## Calculated gap between filled and empty levels and maximum atomic spin moment: point defects in crystals that contain germanium

Here we have 7 point defects in crystals that contain germanium, and for each one the table lists the gap between filled and empty levels and maximum atomic spin moment, all calculated with mBJ in VASP 6.6.1. These calculations start from structures relaxed earlier with another method, namely r2SCAN.

| crystal | crystal structure | defect | gap between filled and empty levels (eV) | max. spin moment of an atom (μB) |
|---|---|---|---|---|
| SiGe5N8 | I-4 | In-doped, cell of 28 atoms | 1.192 | 0.551 |
| Sr3GeO5 | P-43m | Al-doped, cell of 36 atoms | 0.000 | 0.243 |
| Ge2SiN4 | spinel | Ga-doped, cell of 28 atoms | 0.000 | 0.124 |
| HfGeO4 | I4_1/a | N-doped, cell of 24 atoms | 3.791 | 0.605 |
| Si5GeN8 | Pm | C-doped, cell of 28 atoms | 2.666 | 0.411 |
| Mg8SiGe3 | Pm-3m | Ge interstitial, cell of 25 atoms | 0.000 | 0.000 |
| Si3Ge2SnN8 | C2 | In-doped, cell of 28 atoms | 1.115 | 0.501 |

Most of the time, the crystal with the larger gap between filled and empty levels is also the one with the larger maximum atomic spin moment. One exception is C-doped Si5GeN8 against In-doped SiGe5N8: C-doped Si5GeN8 has the larger gap between filled and empty levels (2.666 eV against 1.192 eV), yet its maximum atomic spin moment is smaller, 0.411 μB against 0.551 μB.